Calculated band gap, ionisation energy and electron affinity for films with (110) faces

For this part of the report, 18 films with (110) faces were calculated with HSE06@PBE in GPAW 26.7.0, and their band gap, ionisation energy and electron affinity are given in the table. All crystals had first been relaxed with r2SCAN, and these structures were then used for the calculations.

| crystal | crystal structure | film | band gap (eV) | ionisation energy (eV) | electron affinity (eV) |
|---|---|---|---|---|---|
| GaAs(110) | zinc blende | 10.1 Å | 1.4 | 5.284 | 3.89 |
| LiF(110) | rock salt | 12.9 Å | 8.0 | 8.957 | 0.91 |
| SiC(110) | zinc blende | 6.2 Å, H-capped | 3.5 | 5.771 | 2.31 |
| MgTe2(110) | Pa-3 | 5.0 Å | 1.8 | 5.459 | 3.70 |
| C(110) | diamond | 13.8 Å, H-capped | 2.7 | 3.531 | 0.81 |
| Ba2YNbO6(110) | Fm-3m | 9.0 Å | 3.9 | 6.513 | 2.66 |
| SrCaTe2(110) | P4/mmm | 9.7 Å | 2.7 | 4.998 | 2.26 |
| GaP(110) | zinc blende | 7.7 Å | 1.9 | 5.810 | 3.88 |
| TaAlO4(110) | I4_1md | 6.9 Å | 5.4 | 9.172 | 3.78 |
| LiCl(110) | rock salt | 7.2 Å | 6.4 | 7.796 | 1.41 |
| Ga2InP3(110) | Cmc2_1 | 7.7 Å | 2.5 | 5.953 | 3.44 |
| Cd3TeSe2(110) | Cmc2_1 | 4.3 Å | 2.9 | 6.317 | 3.40 |
| KCl(110) | rock salt | 8.8 Å | 5.6 | 6.828 | 1.21 |
| Pb2TeSe(110) | P4mm | 12.7 Å | 1.2 | 4.783 | 3.56 |
| Rb2ICl(110) | P4/mmm | 8.8 Å | 4.4 | 5.900 | 1.45 |
| Li2Se(110) | antifluorite | 8.5 Å | 4.0 | 5.836 | 1.85 |
| MgSe(110) | zinc blende | 6.3 Å | 3.5 | 6.534 | 3.02 |
| BaSe(110) | rock salt | 13.9 Å | 2.5 | 4.472 | 1.93 |

Of all the crystals in the table, LiF(110) had the largest band gap (8.0 eV), and Pb2TeSe(110) had the smallest band gap (1.2 eV). Crystals with a larger band gap tended to have a higher ionisation energy as well. An exception to this was C(110): its band gap (2.7 eV) was larger than that of MgTe2(110) (1.8 eV), but its ionisation energy (3.531 eV) was lower than that of MgTe2(110) (5.459 eV). Splitting the table into the 3 crystals that contain lithium and the rest gave a mean band gap of 6.1 eV for the first group and 3.1 eV for the second.